Below are the density and volume per atom for 13 crystals that contain copper, calculated with HISS as implemented in the unnamed code. The mean atomic mass given in the table is derived from the formula alone.

| crystal | structure | density (g/cm³) | mean atomic mass (u) | volume per atom (Å³) |
|---|---|---|---|---|
| Al7Cu | Cmmm | 3.37 | 31.6 | 15.6 |
| CaCu2O3 | Pmmn | 4.90 | 35.9 | 12.2 |
| Y3Zn2Cu | P4/mmm | 5.66 | 76.8 | 22.6 |
| CdCu2PbTeS3 | Cm | 5.83 | 83.8 | 23.9 |
| TiAlCu2 | P4/mmm | 6.09 | 50.5 | 13.8 |
| Cu3N | ReO3 type | 6.14 | 51.2 | 13.8 |
| MnAlCu2 | Heusler | 6.33 | 52.3 | 13.7 |
| InCuO2 | R-3m | 6.48 | 52.6 | 13.5 |
| InCuSe2 | R-3m | 6.84 | 84.1 | 20.4 |
| Cd2Cu | antifluorite | 7.74 | 96.1 | 20.6 |
| Cu3Ag | I4/mmm | 9.19 | 74.6 | 13.5 |
| AlCu5Hg2 | Fmmm | 10.76 | 93.2 | 14.4 |
| Cu4AuSn | C2 | 10.88 | 95.0 | 14.5 |

Cu4AuSn has the highest density in the table at 10.88 g/cm³, while Al7Cu has the lowest at 3.37 g/cm³. As a rough rule in this table, the mean atomic mass is higher for crystals whose density is higher, although not every pair follows it. The trend breaks for Cu3N relative to Y3Zn2Cu, where a higher density (6.14 g/cm³ rather than 5.66 g/cm³) comes with a mean atomic mass that is lower, namely 51.2 u rather than 76.8 u. Compared with Cu3N, the crystal Y3Zn2Cu has heavier atoms, yet it is less dense. This comes down to volume: Y3Zn2Cu has 22.6 Å³ per atom and Cu3N has 13.8 Å³, and because density is mean atomic mass divided by volume per atom, the larger volume more than makes up for the heavier atoms.